### Exercise: comparing gap between filled and empty levels and outward shift of the neighbours across point defects in crystals that contain silicon

Here are 6 point defects in crystals that contain silicon together with their gap between filled and empty levels and outward shift of the neighbours. These values are calculated, not measured: the method is LDA, and the program is VASP.

```
crystal   crystal structure                                             defect  gap between filled and empty levels (eV)  mean outward shift of neighbours (Å)
SiGe9                   R3m         Ge vacancy (site 5 of 9), cell of 29 atoms                                     0.000                                -0.424
SiO2                  I-42d                       Si vacancy, cell of 23 atoms                                     0.000                                -0.131
Si14GeSn              P-42m         Si vacancy (site 3 of 5), cell of 31 atoms                                     0.000                                -0.416
SiGe3                  P3m1  Si-on-Ge antisite (site 3 of 9), cell of 36 atoms                                     0.038                                -0.041
Ru4Si3Ge                 R3                Ge-on-Si antisite, cell of 32 atoms                                     0.190                                 0.019
Si3GeO8                C2/m          O vacancy (site 3 of 3), cell of 35 atoms                                     3.036                                -0.007
```

As a rule, outward shift of the neighbours and gap between filled and empty levels move together in this table. A larger outward shift of the neighbours tends to come with a larger gap between filled and empty levels, though not in every case. An exception appears with the Ge-on-Si antisite in Ru4Si3Ge and the O vacancy in Si3GeO8. Although the Ge-on-Si antisite in Ru4Si3Ge has the larger outward shift of the neighbours (0.019 Å against -0.007 Å), its gap between filled and empty levels of 0.190 eV is smaller than the 3.036 eV of the O vacancy in Si3GeO8.